## Table of substitution energy and maximum gap near the Fermi level for yttrium-doped crystals

In this exercise we work with 9 yttrium-doped crystals, whose substitution energy and maximum gap near the Fermi level were computed at the r2SCAN level in the unnamed plane-wave code.

| crystal | crystal structure | defect | substitution energy (eV) | max. gap near the Fermi level (eV) |
|---|---|---|---|---|
| CaSc2O4 | Cmcm | Y-doped, cell of 42 atoms | −0.34 | 3.21 |
| RbLaS2 | R-3m | Y-doped, cell of 28 atoms | 0.17 | 2.96 |
| BaTiO3 | Amm2 | Y-doped, cell of 40 atoms | −0.18 | 2.53 |
| SrTiO3 | cubic perovskite | Y-doped, cell of 40 atoms | 3.61 | 2.27 |
| ThSnI6 | P-31c | Y-doped, cell of 32 atoms | 1.00 | 2.06 |
| Mg2Zn5O7 | R3m | Y-doped, cell of 42 atoms | −0.18 | 1.08 |
| LiZrAlPd | F-43m | Y-doped, cell of 32 atoms | 0.40 | 0.84 |
| Sc4C3 | I-43d | Y-doped, cell of 56 atoms | 0.77 | 0.59 |
| Cu2ZnSnSe4 | I-4 | Y-doped, cell of 32 atoms | −2.92 | 0.34 |

Comparing maximum gap near the Fermi level with substitution energy row by row, no consistent pattern appears. If only the 4 crystals that contain oxygen are taken, the mean maximum gap near the Fermi level is 2.27 eV. Without them it is 1.36 eV. We treat the defects as neutral and take their energies for exchange of atoms with the pure elements.